The following table gives the band gap and minimum optical phonon frequency for 16 crystals that contain oxygen. Every entry is the result of a PBEsol calculation performed with the unnamed code.

\begin{tabular}{lrrr}
\hline
crystal & structure & band gap (eV) & min. optical phonon at Γ (cm⁻¹) \\
\hline
TaNbO4 & Cmmm & 0.00 & 103 \\
IrRuO4 & Cmmm & 0.00 & 189 \\
NbPb2BiO6 & P4/mmm & 0.00 & -219 \\
Mg2MnZnO4 & P4mm & 0.00 & 114 \\
Ba2NbFeO6 & P4/mmm & 0.00 & 97 \\
BaSrZrNbO6 & Pmmm & 0.00 & -53 \\
SiSn3O8 & Cmmm & 1.25 & 119 \\
Gd2SeO2 & P-3m1 & 1.28 & 103 \\
Ti2Pb3O7 & I4/mmm & 1.44 & -124 \\
Zr3SnPb2O9 & P-3m1 & 2.16 & -150 \\
Lu2O3 & R3m & 2.60 & 76 \\
Li2MgZrO4 & I-4m2 & 3.12 & -65 \\
TaNbGa2O8 & P2 & 3.24 & 125 \\
Y2GaInO6 & R3 & 3.34 & 143 \\
Ca2ZrHfO6 & P4/mmm & 3.42 & -174 \\
KNa2AsO4 & I-42m & 3.63 & 107 \\
\hline
\end{tabular}

I have looked for a pattern linking band gap and minimum optical phonon frequency in these data and found none that is clear. If I take only the 3 crystals that contain lead, the mean minimum optical phonon frequency comes to -164 cm⁻¹. The remaining crystals give a mean of 68 cm⁻¹. The highest minimum optical phonon frequency in the table belongs to IrRuO4 and the lowest to NbPb2BiO6.

I list imaginary phonon frequencies as negative numbers in the table. Any such value shows that the crystal, as given here, is not a stable structure.